This table brings together 7 films that contain iron and reports their work function, maximum atomic spin moment, mean nearest-neighbour distance and density of states near the Fermi level, which we compute with PBE in SIESTA 5.4.2.

| crystal | crystal structure | film | work function (eV) | max. spin moment of an atom (μB) | mean nearest-neighbour distance (Å) | DOS within 0.2 eV of the Fermi level (states/eV per atom) |
|---|---|---|---|---|---|---|
| FeCo(110) | – | 10 Å, Fe at the surface | 4.5 | 2.946 | 2.4248 | 0.623 |
| FeMo(110) | – | 9 Å, Fe at the surface | 3.9 | 2.767 | 2.5245 | 1.048 |
| Ta5Fe4Ni6(110) | – | 11 Å, Fe at the surface | 4.6 | 2.148 | 2.5684 | 0.878 |
| BeFeNi2(110) | P4/mmm | 5.4 Å | 4.6 | 3.163 | 2.2806 | 0.702 |
| AlFe(110) | CsCl type | 10.1 Å | 4.3 | 2.158 | 2.4827 | 0.980 |
| FeNi(11-20) | WC type | 7.4 Å | 3.7 | 3.058 | 2.4425 | 1.032 |
| Fe3Ni5Ru2(110) | – | 9 Å, Ru at the surface | 4.5 | 2.828 | 2.4935 | 1.006 |

Ta5Fe4Ni6(110) has the smallest maximum atomic spin moment of the set and BeFeNi2(110) the largest, with 2.148 μB and 3.163 μB. Crystals with a larger maximum atomic spin moment tend to have a smaller mean nearest-neighbour distance. Compare FeMo(110) with AlFe(110): the maximum atomic spin moment of FeMo(110), 2.767 μB, exceeds that of AlFe(110), 2.158 μB, yet the mean nearest-neighbour distance of FeMo(110), 2.5245 Å, is larger than the 2.4827 Å of AlFe(110).